Set: 10 point defects in crystals that contain hafnium. Quantities: density of states near the Fermi level and distance to the site's neighbours. Source: PBE calculations in the unnamed plane-wave code.

```
crystal      crystal structure                      defect  DOS within 0.4 eV of the Fermi level (states/eV per atom)  mean distance to neighbours (Å)
Hf2Ti4C3N3                  C2   B-doped, cell of 36 atoms                                                       0.29                             2.24
HfN                  rock salt   C-doped, cell of 32 atoms                                                       0.30                             2.26
Zr4HfTiN6                   Cm   C-doped, cell of 36 atoms                                                       0.30                             2.28
HfTa2C3                   Immm  Zr-doped, cell of 30 atoms                                                       0.27                             2.31
Hf2Ta3Nb3C8                 Cm                     12.5% O                                                       0.31                             2.36
HfWN2                    P-6m2                    11.1% Zr                                                       0.18                             2.37
HfTa3C4                  Pm-3m   O-doped, cell of 32 atoms                                                       0.31                             2.37
HfTiSi2                 P2_1/m   V-doped, cell of 32 atoms                                                       0.40                             2.63
HfTaSe4                      –             4.17% Cl, sheet                                                       0.29                             2.68
HfNbAl6                   C2/m  Sn-doped, cell of 24 atoms                                                       0.24                             2.96
```

Sorting by density of states near the Fermi level does not sort the distance to the site's neighbours in any clear way. Of all entries, V-doped HfTiSi2 shows the highest density of states near the Fermi level, 0.40 states/eV per atom. At the other end is HfWN2 with 11.1% Zr, with 0.18 states/eV per atom. Group 1: the 3 crystals that contain titanium, mean density of states near the Fermi level 0.33 states/eV per atom. Group 2: all others, mean density of states near the Fermi level 0.27 states/eV per atom.